**Table of lattice parameter b and volume per atom for crystals of space group Amm2**

The workflow computed lattice parameter b and volume per atom for 9 crystals of space group Amm2. It used PBE+U as the method and SIESTA as the program. The results are collected in the following table. The mean atomic mass is not a calculated result. It follows directly from the chemical formula.

| crystal | b (Å) | volume per atom (Å³) | mean atomic mass (u) |
|---|---|---|---|
| ZrGeO3 | 5.839 | 14.6 | 42.37 |
| MnFeS2O8 | 5.317 | 12.0 | 25.24 |
| TiGeO3 | 5.565 | 12.6 | 33.70 |
| HfGeO3 | 5.792 | 14.3 | 59.82 |
| CaTiO3 | 5.511 | 12.0 | 27.19 |
| GeSnO3 | 5.915 | 14.3 | 47.87 |
| Mg2CrMoO8 | 5.694 | 13.2 | 27.05 |
| Zr2SnPb3O9 | 5.899 | 14.9 | 71.12 |
| TiSnPb2O6 | 7.857 | 15.0 | 67.70 |

The lattice parameter b ranges from 5.317 Å for MnFeS2O8 to 7.857 Å for TiSnPb2O6. Sorting by lattice parameter b gives a rough picture of the volume per atom. Crystals with a larger lattice parameter b mostly also have a larger volume per atom. The tendency does not hold for every pair. For GeSnO3, the lattice parameter b is larger than for ZrGeO3 (5.915 Å and 5.839 Å), but the volume per atom is smaller (14.3 Å³ and 14.6 Å³). Of the crystals in the table, 3 contain tin. Their mean lattice parameter b is 6.557 Å. For the rest the mean is 5.620 Å. Going down the group in the series TiGeO3 5.565 Å, ZrGeO3 5.839 Å, HfGeO3 5.792 Å, the lattice parameter b goes up at some steps and down at others.